The table below lists the maximum atomic spin moment and density of states near the Fermi level of 19 crystals that contain vanadium, all calculated with LDA in CP2K 2026.2.

| crystal | structure | max. spin moment of an atom (μB) | DOS within 0.2 eV of the Fermi level (states/eV per atom) |
|---|---|---|---|
| VSbSe4 | P2/m | 0.000 | 0.49 |
| V2Se3S | P3m1 | 0.602 | 0.77 |
| V2Ge2Te5 | P-3m1 | 2.436 | 0.82 |
| VFe2Si | Heusler | 0.440 | 0.91 |
| VMoS4 | P-6m2 | 0.000 | 0.49 |
| VBiTe4 | P-6m2 | 0.989 | 0.62 |
| VS | rock salt | 1.408 | 1.24 |
| VAlCo2 | Heusler | 0.835 | 0.59 |
| VMoTe2Se2 | P3m1 | 0.850 | 0.34 |
| VTeS | P-3m1 | 0.000 | 0.64 |
| VBiS4 | P-6m2 | 0.000 | 0.84 |
| VMoSe2S2 | P-6m2 | 0.720 | 0.36 |
| VCuSeS | Pmm2 | 2.201 | 0.44 |
| VAsSe4 | P-6m2 | 0.945 | 0.46 |
| VSe | rock salt | 2.711 | 1.66 |
| VS2 | P6_3/mmc | 0.222 | 0.91 |
| VGe2SbTe5 | P3m1 | 2.563 | 0.43 |
| VPSe4 | P-6m2 | 0.000 | 0.68 |
| VO2 | rutile | 1.050 | 0.53 |

No clear connection between the density of states near the Fermi level and the maximum atomic spin moment emerges from these data.